# A table of maximum atomic spin moment, degree of spin polarisation near the Fermi level, Fermi velocity and mean nearest-neighbour distance for crystals that contain chromium

The table below lists the maximum atomic spin moment, degree of spin polarisation near the Fermi level, Fermi velocity and mean nearest-neighbour distance of 7 crystals that contain chromium, all calculated with optB86b-vdW in VASP.

| crystal | structure | max. spin moment of an atom (μB) | degree of spin polarisation (%) | mean Fermi velocity (×10⁵ m/s) | mean nearest-neighbour distance (Å) |
|---|---|---|---|---|---|
| TaCrN2 | P4/mmm | 2.40 | 4 | 6.22 | 2.124 |
| TiCrN2 | P4/mmm | 2.35 | 9 | 5.14 | 2.081 |
| Cr2GaCo | Heusler | 2.08 | 32 | 1.83 | 2.522 |
| TaCrC2 | P4/mmm | 2.07 | 45 | 3.16 | 2.162 |
| ZnCrFeNi | P4mm | 2.66 | 6 | 1.69 | 2.491 |
| CrFeNiCu | P4mm | 2.28 | 22 | 2.49 | 2.436 |
| Cr2TlCo | Heusler | 2.79 | 52 | 1.81 | 2.693 |

A larger mean nearest-neighbour distance mostly comes with a lower Fermi velocity in this table, though not in every case. Counterexample: TaCrN2, mean nearest-neighbour distance 2.124 Å, Fermi velocity 6.22 ×10⁵ m/s, against TiCrN2, mean nearest-neighbour distance 2.081 Å, Fermi velocity 5.14 ×10⁵ m/s. The mean nearest-neighbour distance is larger for TaCrN2, the Fermi velocity higher. At the top end of the mean nearest-neighbour distance range sits Cr2TlCo with 2.693 Å, and at the bottom end sits TiCrN2 with 2.081 Å.